Calculations with PBE, run in VASP, provide the elastic constant C11, Debye temperature and bulk modulus of the 15 crystals of space group R3m listed below.

```
crystal	C11 (GPa)	elastic Debye temperature (K)	bulk modulus (GPa)
GaAlN2	366.16	722.9	182.5
GaBP2	200.41	591.8	103.5
KNbO3	197.57	376.2	100.0
Al5As2PN2	114.36	370.1	91.2
GaAlP2	155.10	473.7	80.1
Al5As2P3	143.04	463.8	76.2
Al2AsP	140.33	447.7	74.6
GaAlAs2	124.82	350.8	64.1
Ga4SbAsP2	112.83	322.3	60.9
AlGaSbP	116.30	337.9	60.5
MgZn2Cd2S5	87.24	277.6	58.8
Be2Cd2Te3Se	72.73	223.3	45.5
Cd2TeSe	61.71	165.8	39.5
SnPbSeS	76.31	166.0	37.9
LiYTe2	28.74	99.5	18.1
```

Of all the entries, GaAlN2 shows the highest elastic constant C11 (366.16 GPa) and LiYTe2 the lowest (28.74 GPa). As a rule, those crystals whose elastic constant C11 is higher also have a Debye temperature that is higher. Not every pair follows the trend. KNbO3, whose elastic constant C11 is higher than that of Al5As2P3 (197.57 GPa versus 143.04 GPa), has a Debye temperature of 376.2 K, which is lower than the 463.8 K found for Al5As2P3. A mean elastic constant C11 of 54.39 GPa is found for the 3 entries that contain tellurium, against 152.87 GPa for the rest of the table. Replacing one element by its heavier congeners gives GaAlN2 366.16 GPa, GaAlP2 155.10 GPa, GaAlAs2 124.82 GPa, and the elastic constant C11 decreases each time.